**Computed volume per atom and bulk modulus for crystals of two elements**

The table below lists the volume per atom and bulk modulus of 8 crystals of two elements, all calculated with rev-vdW-DF2 in CP2K 2026.2.

| crystal | structure | volume per atom (Å³) | bulk modulus (GPa) |
|---|---|---|---|
| WO3 | P4/nmm | 13.91 | 174.0 |
| AgPt | P4/mmm | 16.42 | 167.8 |
| PtAs2 | Pa-3 | 18.62 | 136.4 |
| LuH2 | fluorite | 10.26 | 99.0 |
| RuBi2 | Pnnm | 25.25 | 90.5 |
| Se3S | Im-3m | 21.52 | 75.7 |
| Rb2O | antifluorite | 26.09 | 26.1 |
| BaSe3 | Cmcm | 33.97 | 21.2 |

A higher bulk modulus tends to go with a smaller volume per atom in this table. The trend is not without exceptions. The bulk modulus of AgPt is higher than that of LuH2, 167.8 GPa compared with 99.0 GPa, but the volume per atom of AgPt is larger: 16.42 Å³ against 10.26 Å³. The bulk modulus spans the range from 21.2 GPa for BaSe3 to 174.0 GPa for WO3.